### Calculated densities of states near the Fermi level of crystals that contain carbon

Calculations with LAK in VASP provided the densities of states near the Fermi level of 8 crystals that contain carbon, which are summarized in the table below. Before these calculations, all structures were relaxed with PBE. The mean atomic mass listed in the table is not a calculated result. It follows directly from the chemical formula.

| crystal | structure | DOS within 0.2 eV of the Fermi level (states/eV per atom) | mean atomic mass (u) |
|---|---|---|---|
| Ti4C3N | R-3m | 0.19 | 30.19 |
| Ti3CN2 | Immm | 0.35 | 30.60 |
| Ti4WC5 | R-3m | 0.21 | 43.54 |
| Nb2CO | R-3m | 0.27 | 53.46 |
| Zr4WC5 | R-3m | 0.20 | 60.88 |
| ZrHf2C3 | P-3m1 | 0.11 | 80.71 |
| Hf4WC5 | R-3m | 0.17 | 95.79 |
| HfW3C4 | P-43m | 0.45 | 97.26 |

Comparing the density of states near the Fermi level with the mean atomic mass across the table reveals no consistent pattern. For Ti4WC5 0.21 states/eV per atom, Zr4WC5 0.20 states/eV per atom, Hf4WC5 0.17 states/eV per atom, where a single element is exchanged for heavier members of its group, each step lowers the density of states near the Fermi level.